Using SevenNet 0.13.0 with SevenNet-l3i5, the volume per atom and lattice parameter c were computed for 8 crystals of space group P31m that contain oxygen. The table below summarises the results.

```
crystal     volume per atom (Å³)  c (Å)
Cs3As5O9                    24.3   6.19
Tl3As5O9                    22.6   5.74
Rb3As5O9                    22.0   5.96
K3As5O9                     20.9   5.74
K6SO5                       20.7   5.30
MgCd5O6                     16.2   5.74
K3Nb3B2O12                  13.9   4.05
MgZn5O6                     12.4   5.28
```

The volume per atom and the lattice parameter c generally rose together: a larger volume per atom mostly went with a larger lattice parameter c. This tendency did not hold for Tl3As5O9 and Rb3As5O9. Although Tl3As5O9 had the larger volume per atom (22.6 Å³ against 22.0 Å³), its lattice parameter c of 5.74 Å was smaller than the 5.96 Å of Rb3As5O9.